## Computed band gaps for a set of crystals of space group Pmm2

The following table lists 6 crystals of space group Pmm2 together with their band gaps, values that were obtained from LDA calculations carried out in GPAW. Before these calculations were carried out, the crystal structures had been relaxed with a different method, rVV10. It should be kept in mind that the mean atomic mass is determined by the formula and is not an outcome of the calculations.

| crystal | mean atomic mass (u) | band gap (eV) |
|---|---|---|
| Cd4Te2SeS | 102 | 0.000 |
| TiSnPb2S6 | 77 | 0.000 |
| In2B2AsN3 | 46 | 0.000 |
| GaB3As2N2 | 35 | 0.188 |
| Ga2B2AsN3 | 35 | 0.987 |
| Al2B2AsN3 | 24 | 1.036 |

A steady decline in the band gap is found along Al2B2AsN3 1.036 eV, Ga2B2AsN3 0.987 eV, In2B2AsN3 0.000 eV, where one element is exchanged for the next one down its group. The band gap and the mean atomic mass tend to run in opposite directions here: a larger band gap usually goes together with a lower mean atomic mass. Whether all of these crystals can be prepared is not something these calculations reveal, and several of them exist so far only on paper.